Table of effective hole mass and density for crystals of space group P6_3/mmc

Effective hole mass and density, calculated with r2SCAN in VASP, for 8 crystals of space group P6_3/mmc. Values are below.

```json
[
  {"crystal": "NaS", "hole mass (mₑ)": 1.021, "density (g/cm³)": 2.1},
  {"crystal": "Li3Sb", "hole mass (mₑ)": 0.473, "density (g/cm³)": 3.0},
  {"crystal": "Mg4ScAlO7", "hole mass (mₑ)": 1.367, "density (g/cm³)": 3.2},
  {"crystal": "YAlO3", "hole mass (mₑ)": 1.223, "density (g/cm³)": 4.6},
  {"crystal": "SnTe", "hole mass (mₑ)": 0.089, "density (g/cm³)": 5.1},
  {"crystal": "ScAgO2", "hole mass (mₑ)": 1.599, "density (g/cm³)": 5.5},
  {"crystal": "AlInCd2O5", "hole mass (mₑ)": 2.039, "density (g/cm³)": 6.0},
  {"crystal": "PbS", "hole mass (mₑ)": 0.295, "density (g/cm³)": 6.1}
]
```

Effective hole mass shows no clear dependence on density in these rows. Density is almost equal for AlInCd2O5 and PbS, at 6.0 g/cm³ and 6.1 g/cm³. But effective hole mass is 2.039 mₑ for AlInCd2O5 and 0.295 mₑ for PbS.